# A worked example: density of states near the Fermi level and defect formation energy in point defects in crystals that contain phosphorus

Each row of the table is one of 10 point defects in crystals that contain phosphorus, and the columns give the density of states near the Fermi level and defect formation energy. These values were obtained by calculation with PBEsol in VASP 6.6.1.

```
crystal    crystal structure                                               defect  DOS within 0.4 eV of the Fermi level (states/eV per atom)  defect formation energy (eV)
NbAsP                   C2/m                  As-on-Nb antisite, cell of 36 atoms                                                      0.254                         3.868
CaNi2P2               I4/mmm                  Ca-on-Ni antisite, cell of 25 atoms                                                      0.381                         2.607
BaRu2P2               I4/mmm                         Ru vacancy, cell of 24 atoms                                                      0.426                         2.272
MnFeP2                Pmn2_1                         Mn vacancy, cell of 31 atoms                                                      0.673                         1.884
Ga2InBiP2               P3m1                    Ga interstitial, cell of 25 atoms                                                      0.174                         1.389
GaAlP2                P4/mmm                     P interstitial, cell of 33 atoms                                                      0.299                         1.250
AlIn2P3                P-3m1  P vacancy (next to 3 Al and 3 In), cell of 23 atoms                                                      0.307                         0.457
AlB3Sb2P2               Cmm2                          P vacancy, cell of 31 atoms                                                      0.151                         0.455
InBP2                    R3m                    P-on-B antisite, cell of 28 atoms                                                      0.155                         0.241
ScP                rock salt                     O interstitial, cell of 33 atoms                                                      0.150                        -1.528
```

Sort the rows by density of states near the Fermi level and the defect formation energy mostly climbs along with it, so a higher density of states near the Fermi level usually means a higher defect formation energy. The trend breaks for the Mn vacancy in MnFeP2 and the As-on-Nb antisite in NbAsP: the Mn vacancy in MnFeP2 has a higher density of states near the Fermi level (0.673 states/eV per atom, against 0.254 states/eV per atom for the As-on-Nb antisite in NbAsP), but the defect formation energy of the Mn vacancy in MnFeP2 is lower, at 1.884 eV against 3.868 eV.

The same kind of deviation appears for the P vacancy in AlIn2P3 and the Ga interstitial in Ga2InBiP2. Although the P vacancy in AlIn2P3 has the higher density of states near the Fermi level of the two (0.307 states/eV per atom versus 0.174 states/eV per atom), its defect formation energy is lower: 0.457 eV for the P vacancy in AlIn2P3 and 1.389 eV for the Ga interstitial in Ga2InBiP2. Start by finding the ends of the range. The As-on-Nb antisite in NbAsP has the highest defect formation energy in the table, 3.868 eV, and the O interstitial in ScP has the lowest defect formation energy, -1.528 eV.

All defects are taken as neutral. Their energies refer to atoms exchanged with the pure elements.